# Crystals of three elements: calculated density, electronic permittivity, minimum direct gap and static permittivity

Listed below are 6 crystals of three elements together with their density, electronic permittivity, minimum direct gap and static permittivity. These values were obtained from calculations with LDA performed in the unnamed code.

| crystal | structure | density (g/cm³) | electronic relative permittivity | minimum direct gap (eV) | static relative permittivity |
|---|---|---|---|---|---|
| CaTiF6 | Fm-3m | 2.518 | 2.2 | 4.975 | 6.2 |
| MgZnSe2 | P-4m2 | 4.394 | 6.0 | 1.757 | 8.6 |
| Ba4ICl7 | Pm | 4.535 | 3.7 | 3.892 | 9.8 |
| Al2GaP3 | P3m1 | 3.011 | 9.1 | 2.035 | 11.2 |
| SiSn3C4 | P-43m | 6.402 | 9.0 | 1.805 | 12.8 |
| ZrHfO4 | P4/mmm | 8.794 | 5.6 | 3.331 | 35.5 |

On the whole, the density increased with the static permittivity, so that crystals with a higher static permittivity mostly had a higher density. An exception to this tendency was Al2GaP3: its static permittivity was higher than that of MgZnSe2 (11.2 against 8.6), yet its density was lower (3.011 g/cm³ against 4.394 g/cm³). Among these crystals, CaTiF6 had the lowest density (2.518 g/cm³) and ZrHfO4 the highest (8.794 g/cm³).